Below are outward shift of the neighbours, maximum shift of a host atom, density of states near the Fermi level and defect formation energy for 11 point defects in crystals that contain tungsten. The values were computed with r2SCAN, using the unnamed plane-wave code.

| crystal | crystal structure | defect | mean outward shift of neighbours (Å) | max. shift of a host atom (Å) | DOS within 0.4 eV of the Fermi level (states/eV per atom) | defect formation energy (eV) |
|---|---|---|---|---|---|---|
| HfTi2WO8 | Cmm2 | Ti vacancy (site 1 of 2), cell of 23 atoms | 0.18 | 0.35 | 0.0 | 4.80 |
| Ta3WMo2 | Amm2 | Ta vacancy (next to 2 Mo, 4 Ta and 2 W), cell of 35 atoms | -0.07 | 0.11 | 0.7 | 4.09 |
| Ta3W2 | Fmmm | W vacancy, cell of 34 atoms | -0.03 | 0.12 | 0.9 | 4.09 |
| TiW2B6 | R-3m | W-on-Ti antisite, cell of 36 atoms | 0.02 | 0.02 | 0.4 | 3.68 |
| V4W3 | I4/mmm | W vacancy (14-fold site), cell of 34 atoms | -0.03 | 0.07 | 1.1 | 3.66 |
| Al2WMo5 | P-4m2 | Mo vacancy (site 1 of 2), cell of 31 atoms | -0.01 | 0.08 | 0.5 | 3.63 |
| Ti3WC2 | Ima2 | C vacancy (next to 4 Ti and 2 W), cell of 23 atoms | 0.00 | 0.09 | 0.6 | 2.49 |
| WSiC2 | P3m1 | W vacancy (site 2 of 3), cell of 47 atoms | 0.11 | 0.16 | 0.3 | 2.40 |
| WMoN2 | Pmc2_1 | N vacancy (next to 4 Mo and 2 W), cell of 31 atoms | -0.01 | 0.07 | 0.4 | 2.20 |
| Nb2Co9W | R3m | Co vacancy (site 3 of 3), cell of 35 atoms | -0.02 | 0.12 | 0.9 | 1.79 |
| AlW2N | P6_3/mmc | W-on-Al antisite, cell of 32 atoms | 0.00 | 0.06 | 0.6 | 1.42 |

Crystals with a higher density of states near the Fermi level mostly have a smaller outward shift of the neighbours. Against the tendency: density of states near the Fermi level 0.6 states/eV per atom for the C vacancy in Ti3WC2 and 0.4 states/eV per atom for the N vacancy in WMoN2, outward shift of the neighbours 0.00 Å and -0.01 Å. The outward shift of the neighbours of the C vacancy in Ti3WC2 is thus larger despite its higher density of states near the Fermi level. Density of states near the Fermi level: maximum 1.1 states/eV per atom (the W vacancy in V4W3), minimum 0.0 states/eV per atom (the Ti vacancy in HfTi2WO8). The 3 crystals that contain titanium have a mean density of states near the Fermi level of 0.3 states/eV per atom, the others one of 0.7 states/eV per atom.